We start with 12 crystals of space group R-3m. Their shear modulus, mean nearest-neighbour distance and elastic constant C11 were calculated with PET-OMat-S in UPET 0.3.1, and the table shows the results.

```
crystal,shear modulus (GPa),mean nearest-neighbour distance (Å),C11 (GPa)
TbLuTe2,22.17,3.0372,89.8
Ge8Te4SeS3,28.36,2.8292,80.4
ZnSnSe2,16.07,2.8036,75.3
TaNbW2Mo4,103.87,2.7677,380.0
TiNbAl2Ru4,96.78,2.6378,341.8
PtSn3Se8,18.65,2.6278,51.2
AlCu2Ru,44.00,2.5018,283.3
Co3Rh,104.05,2.5006,361.1
AlNi2Cu2,56.70,2.4854,229.9
Fe6CoPt,79.51,2.4453,290.6
GaTlFe2Co4,58.05,2.4432,266.4
HfNb3N4,90.74,2.2253,393.4
```

Crystals with a higher elastic constant C11 tend to have a higher shear modulus as well, although the trend is not strict. HfNb3N4 and Co3Rh are an example that does not fit. Although the elastic constant C11 of HfNb3N4 is higher (393.4 GPa, versus 361.1 GPa for Co3Rh), its shear modulus is lower (90.74 GPa, versus 104.05 GPa).

Calculations of this kind do not tell us whether all of these crystals can actually be made, and some of them exist only on paper.